### Point defects in crystals that contain tungsten: maximum shift of a host atom, gap between filled and empty levels and defect formation energy

Listed below are the maximum shift of a host atom, gap between filled and empty levels and defect formation energy of 10 point defects in crystals that contain tungsten. All values were obtained from calculations with rev-vdW-DF2 in VASP.

| crystal | crystal structure | defect | max. shift of a host atom (Å) | gap between filled and empty levels (eV) | defect formation energy (eV) |
|---|---|---|---|---|---|
| WTe2 | P6_3/mmc | Te vacancy, cell of 23 atoms | 0.2 | 0.2 | 2.836 |
| W3MoSe8 | Pmm2 | Se vacancy (site 2 of 4), cell of 23 atoms | 0.1 | 0.6 | 3.093 |
| WMoO6 | Pm | Mo-on-W antisite, cell of 32 atoms | 0.0 | 1.4 | 0.569 |
| WTeSe | Pm | W vacancy (next to 5 Se and 1 Te), cell of 23 atoms | 0.6 | 0.1 | 3.525 |
| WMoTe4 | P-3m1 | Mo interstitial, cell of 37 atoms | 2.1 | 0.0 | 3.033 |
| WMo3S8 | Pmm2 | W-on-Mo antisite (site 2 of 3), cell of 24 atoms | 0.0 | 0.8 | 0.191 |
| WMoSe4 | P-6m2 | Mo vacancy, cell of 23 atoms | 0.1 | 0.0 | 5.080 |
| W3MoS8 | Pmm2 | S-on-W antisite (site 1 of 3), cell of 24 atoms | 0.1 | 0.2 | 5.689 |
| WMoTe2Se2 | P3m1 | W interstitial, +2.25% biaxial strain in the (0001) plane, cell of 25 atoms | 0.4 | 0.0 | 4.344 |
| WMoS4 | P-6m2 | S vacancy (next to 3 W), −1% biaxial strain in the (0001) plane, cell of 23 atoms | 0.1 | 0.6 | 3.141 |

Averaged over the 4 crystals that contain tellurium, the gap between filled and empty levels is 0.1 eV, and averaged over the others, 0.6 eV. For most entries, a larger gap between filled and empty levels is accompanied by a smaller maximum shift of a host atom. The Te vacancy in WTe2 and the Mo vacancy in WMoSe4 run against this tendency. Although the Te vacancy in WTe2 has the larger gap between filled and empty levels (0.2 eV, compared with 0.0 eV for the Mo vacancy in WMoSe4), its maximum shift of a host atom of 0.2 Å is larger than the 0.1 Å of the Mo vacancy in WMoSe4.

All defects were treated as neutral. Their energies are given for atoms exchanged with the pure elements.